Calculated elastic constant C13, transverse speed of sound and elastic constant C44 are given below for 15 crystals of space group P6/mmm. All values were obtained with MACE-MPA-0 using MACE 0.3.16.

| crystal | C13 (GPa) | transverse speed of sound (km/s) | C44 (GPa) |
|---|---|---|---|
| HoB2 | 78.91 | 4.13 | 132.6 |
| VCo6Si6 | 105.54 | 3.96 | 81.3 |
| MgCo6Si6 | 98.75 | 3.95 | 74.7 |
| GaCo3Ge2 | 84.33 | 3.30 | 76.7 |
| MnCoGe2 | 58.55 | 3.22 | 71.7 |
| ThAl2 | 65.15 | 2.97 | 78.8 |
| GaRh3Ge2 | 98.64 | 2.81 | 55.1 |
| SrGa2 | 19.84 | 2.56 | 28.1 |
| GaIr3Ge2 | 109.11 | 2.38 | 48.2 |
| MgCo6Sn6 | 67.83 | 2.33 | 29.2 |
| CoAgRu2 | 78.41 | 2.30 | 32.9 |
| YIr5 | 164.90 | 2.26 | 83.7 |
| CoCu2Ag | 44.76 | 2.16 | 26.2 |
| ScRe6Ge6 | 128.73 | 2.04 | 32.0 |
| CaZn10Cd | 38.90 | 1.68 | 17.7 |

Of the crystals listed, HoB2 has the highest transverse speed of sound (4.13 km/s) and CaZn10Cd the lowest (1.68 km/s). Crystals with a higher transverse speed of sound generally have a higher elastic constant C44 as well, though not without exception. MnCoGe2 and YIr5 run against this trend. The transverse speed of sound of MnCoGe2 is higher (3.22 km/s versus 2.26 km/s), while its elastic constant C44 is lower (71.7 GPa versus 83.7 GPa). SrGa2 and CoAgRu2 also run against the trend: SrGa2 has the higher transverse speed of sound (2.56 km/s against 2.30 km/s), yet its elastic constant C44 of 28.1 GPa is lower than that of CoAgRu2 (32.9 GPa).